Table: mean nearest-neighbour distance and lattice parameter c for crystals of space group R32

We ran r2SCAN calculations in the unnamed code on 10 crystals of space group R32 and collected their mean nearest-neighbour distance and lattice parameter c in the table below.

```
crystal    mean nearest-neighbour distance (Å)   c (Å)
CaZrAl2O6                                 1.93  12.552
SrZrAl2O6                                 1.96  12.787
ZrAl2PbO6                                 1.97  12.925
BaHfAl2O6                                 1.99  13.140
BaZrAl2O6                                 2.00  13.152
ZrFe2PbO6                                 2.03  13.347
BaTiAl2O6                                 1.92  13.368
Sc2ZrPbO6                                 2.05  13.880
Au5Sn                                     2.93  14.522
La2ZrPbO6                                 2.18  15.623
```

There is a rough trend in the table: a larger lattice parameter c mostly comes with a larger mean nearest-neighbour distance. Take BaTiAl2O6 (lattice parameter c 13.368 Å, mean nearest-neighbour distance 1.92 Å) and ZrAl2PbO6 (lattice parameter c 12.925 Å, mean nearest-neighbour distance 1.97 Å). The first has the larger lattice parameter c, but its mean nearest-neighbour distance is smaller, which goes against the trend. No crystal in the table has a mean nearest-neighbour distance above that of Au5Sn (2.93 Å) or below that of BaTiAl2O6 (1.92 Å).